**Crystals that contain aluminium compared by Fermi velocity and density of states near the Fermi level**

The table lists the Fermi velocity and density of states near the Fermi level of 15 crystals that contain aluminium, calculated with r2SCAN in the unnamed code. Structural relaxation had been carried out beforehand with PBE. The mean atomic mass is not a calculated result. It follows from the formula.

| crystal | mean atomic mass (u) | mean Fermi velocity (×10⁵ m/s) | DOS within 0.2 eV of the Fermi level (states/eV per atom) |
|---|---|---|---|
| AlCu3 (Fm-3m) | 54.41 | 12.0 | 0.265 |
| Al2NiCu (Cm) | 44.05 | 8.5 | 0.227 |
| Al2CoPt (P4/mmm) | 76.99 | 7.5 | 0.266 |
| Al2CoCu (P4/mmm) | 44.11 | 7.5 | 0.276 |
| Al2AsP (R-3m) | 39.96 | 7.1 | 0.283 |
| Al2CoIr (P4/mmm) | 76.28 | 6.1 | 0.227 |
| MnAl2Ag (P4/mmm) | 54.19 | 6.0 | 0.361 |
| MnAl2Cu (P4/mmm) | 43.11 | 5.6 | 0.383 |
| MnAl2Co (P4/mmm) | 41.96 | 5.0 | 0.342 |
| Al2CoRh (P4/mmm) | 53.95 | 4.8 | 0.269 |
| AlAgTe2 (R-3m) | 97.51 | 4.8 | 0.265 |
| MnAl2Ni (P4/mmm) | 41.90 | 4.6 | 0.476 |
| Al2CoRu (P4/mmm) | 53.49 | 4.5 | 0.479 |
| TiAl2Ni (I4/mmm) | 40.13 | 3.2 | 0.637 |
| MnAlNiSi (F-43m) | 42.17 | 2.9 | 0.463 |

Of all the entries, AlCu3 has the highest Fermi velocity, at 12.0 ×10⁵ m/s. The lowest is that of MnAlNiSi, at 2.9 ×10⁵ m/s. Where the density of states near the Fermi level is higher, the Fermi velocity is mostly lower. Compare Al2AsP with AlAgTe2: the density of states near the Fermi level is 0.283 states/eV per atom and 0.265 states/eV per atom respectively, so Al2AsP has the higher density of states near the Fermi level, yet its Fermi velocity is higher (7.1 ×10⁵ m/s against 4.8 ×10⁵ m/s). AlCu3 (0.265 states/eV per atom) and Al2CoPt (0.266 states/eV per atom) are close in density of states near the Fermi level. Their Fermi velocities, 12.0 ×10⁵ m/s and 7.5 ×10⁵ m/s, are not.